# Minimum direct gap and density for a set of crystals that contain thallium

Here we list minimum direct gap and density for 10 crystals that contain thallium. The calculations used PBE and were run in GPAW 26.7.0.

```
crystal	minimum direct gap (eV)	density (g/cm³)
Tl4Br3Cl (Cmmm)	2.0	7.05
Tl2BrCl (P4/mmm)	2.0	6.97
GaTlTeSe (Fmmm)	0.4	6.63
NbTl3Se4 (I-43m)	2.1	6.57
AlTlO2 (Fd-3m)	2.4	6.55
AlTlCdTe4 (I-4)	0.5	5.73
CsTlF3 (Fm-3m)	2.7	5.68
YTlS2 (R-3m)	2.5	5.62
Tl2SiF6 (Fm-3m)	4.9	5.62
ZnTl2Cl4 (P2_1)	4.0	4.56
```

Tl2SiF6 has the largest minimum direct gap in the table, 4.9 eV. GaTlTeSe has the smallest minimum direct gap, 0.4 eV. Sorting by density roughly reverses the order by minimum direct gap. Crystals with a higher density mostly have a smaller minimum direct gap. Tl4Br3Cl is an exception. Its density is higher than that of GaTlTeSe (7.05 g/cm³ against 6.63 g/cm³). Yet its minimum direct gap is larger: 2.0 eV against 0.4 eV. Compare CsTlF3 (density 5.68 g/cm³, minimum direct gap 2.7 eV) with Tl2SiF6 (density 5.62 g/cm³, minimum direct gap 4.9 eV). The density is close, the minimum direct gap is clearly different.